Using Quantum ESPRESSO 7.5 with PBEsol, we calculated the surface energy and maximum atomic spin moment of 11 films with (110) faces. The table summarises these values.

```
crystal         crystal structure    film  surface energy (J/m²)  max. spin moment of an atom (μB)
MnCoSn2(110)              Heusler   8.9 Å                  0.396                             3.539
VO2(110)                 P4_2/mnm  12.8 Å                  0.404                             0.867
BeCoNiGe(110)               F-43m   5.8 Å                  1.661                             0.002
AlFeCoNi(110)                P4mm   4.1 Å                  2.024                             2.773
CoNi2Cu2(110)              I4/mmm   7.0 Å                  2.414                             1.924
VAlFeCo(110)                F-43m   4.0 Å                  2.546                             0.066
MnAlCo2(110)              Heusler   6.0 Å                  2.690                             2.960
MnCoNi2B2(110)               Fmm2   7.2 Å                  2.775                             3.029
Co2Rh2Ru(110)              I4/mmm   3.7 Å                  2.851                             1.940
Co4Rh(110)                   I4/m  11.9 Å                  2.950                             2.035
FeCoB(110)                   Fmmm   3.6 Å                  2.966                             2.366
```

The highest surface energy in the table belongs to FeCoB(110) (2.966 J/m²). The lowest surface energy belongs to MnCoSn2(110) (0.396 J/m²). The surface energy does not follow the maximum atomic spin moment in any clear way across this table.